Below are Poisson's ratio and volume per atom of 15 crystals that contain sulfur. All values were calculated with r2SCAN in the unnamed code.

| crystal | Poisson's ratio | volume per atom (Å³) |
|---|---|---|
| Hg5Se2S3 (I-4m2) | 0.3832 | 27.405 |
| CdHg4S5 (I-4m2) | 0.3825 | 25.908 |
| Cd4SeS3 (P3m1) | 0.3711 | 26.227 |
| ZnAg2SnS4 (Pmn2_1) | 0.3668 | 22.968 |
| Cu2HgSnTeSeS2 (Cm) | 0.3410 | 24.259 |
| TaSN (P4/nmm) | 0.3408 | 12.810 |
| BeCu3S4 (P-43m) | 0.3399 | 16.499 |
| K2NaSbS4 (I-42m) | 0.3355 | 26.873 |
| In4Cu4TeSe3S4 (P1) | 0.3306 | 23.500 |
| Zn3TeSeS (P3m1) | 0.2957 | 23.523 |
| PtTeS (F-43m) | 0.2869 | 25.180 |
| PbSnS2 (P4/mmm) | 0.2692 | 25.663 |
| Pb4SeS3 (Pm-3m) | 0.2664 | 27.445 |
| Sn4TeSe2S5 (Cm) | 0.2457 | 25.971 |
| Ge2SeS (P4/mmm) | 0.1871 | 20.980 |

Volume per atom spans from 12.810 Å³ for TaSN to 27.445 Å³ for Pb4SeS3. Between volume per atom and Poisson's ratio the table shows no evident link.